# Calculated minimum direct gap, surface energy, ionisation energy and electron affinity of films with (100) faces

r2SCAN+D3(BJ)-ATM calculations performed in the unnamed plane-wave code provide the minimum direct gap, surface energy, ionisation energy and electron affinity of the 12 films with (100) faces collected here.

| crystal | crystal structure | film | minimum direct gap (eV) | surface energy (J/m²) | ionisation energy (eV) | electron affinity (eV) |
|---|---|---|---|---|---|---|
| Al2O3(100) | C2/m | 11.6 Å | 5.469 | 0.95 | 7.237 | 1.91 |
| SrHfO3(100) | Pnma | 11.6 Å | 4.242 | 1.60 | 6.076 | 1.83 |
| ScHfTaO6(100) | P4_2nm | 9.6 Å | 4.172 | 1.50 | 8.099 | 3.93 |
| SiGeO4(100) | Cmmm | 12.3 Å | 3.753 | 1.51 | 8.422 | 4.67 |
| BiVO4(100) | I4_1/amd | 7.3 Å | 3.432 | 0.45 | 7.665 | 4.24 |
| Sr2ZrTiO6(100) | I4/m | 8.3 Å | 3.377 | 1.39 | 6.288 | 2.91 |
| Mg4Zn3O7(100) | C2/m | 9.5 Å | 3.047 | 1.64 | 4.419 | 2.26 |
| SrAlGaSe4(100) | P4/nbm | 15.3 Å | 2.579 | 0.36 | 6.337 | 3.84 |
| MgGeN2(100) | Pna2_1 | 8.3 Å | 1.777 | 1.99 | 5.009 | 3.28 |
| GaCuS2(100) | Pmn2_1 | 7.5 Å | 1.581 | 0.52 | 5.476 | 3.91 |
| AgSbS(100) | Pnma | 18.5 Å | 0.697 | 0.39 | 4.786 | 4.39 |
| Sr2ZnCu2S2O2(100) | I4/mmm | 4.0 Å | 0.390 | 1.00 | 1.968 | 1.58 |

The highest ionisation energy in the table belongs to SiGeO4(100) (8.422 eV), the lowest ionisation energy to Sr2ZnCu2S2O2(100) (1.968 eV). A larger minimum direct gap is, for most entries, accompanied by a higher ionisation energy. The trend does not hold for Al2O3(100) and SiGeO4(100). Although the minimum direct gap of Al2O3(100), 5.469 eV, is larger than that of SiGeO4(100), 3.753 eV, the ionisation energy of Al2O3(100) (7.237 eV) is lower than that of SiGeO4(100) (8.422 eV). A further deviation concerns SrHfO3(100). Its minimum direct gap is larger than that of BiVO4(100) (4.242 eV against 3.432 eV), but its ionisation energy is nevertheless lower, at 6.076 eV compared with 7.665 eV for BiVO4(100). Among the entries, 3 crystals contain sulfur. Their mean ionisation energy is 4.077 eV, against 6.617 eV for the rest of the table.